Formation energy and mean nearest-neighbour distance across crystals of space group I-4m2

Here we report the formation energy and mean nearest-neighbour distance for 9 crystals of space group I-4m2, all calculated with PBE using GPAW.

```
crystal      formation energy (eV/atom)  mean nearest-neighbour distance (Å)
Al3Sb2As                        -0.2482                                2.604
CsRb2Ga9                        -0.1564                                2.869
RbFeNiAs2                       -0.3514                                2.576
GeBi2Te2Se2                     -0.1211                                2.935
LaSiGe                          -0.6612                                2.716
Ga3Sb2As                        -0.2065                                2.610
In3Sb2As                        -0.1550                                2.784
Zn2CdS3                         -0.7554                                2.397
LuYP2O8                         -2.9523                                1.688
```

At 2.935 Å, the mean nearest-neighbour distance of GeBi2Te2Se2 is the largest in the table. LuYP2O8 sits at the other end with 1.688 Å. A higher formation energy generally goes with a larger mean nearest-neighbour distance in this table. Al3Sb2As breaks the pattern relative to LaSiGe. Its formation energy is higher (-0.2482 eV/atom against -0.6612 eV/atom), while its mean nearest-neighbour distance is smaller (2.604 Å against 2.716 Å).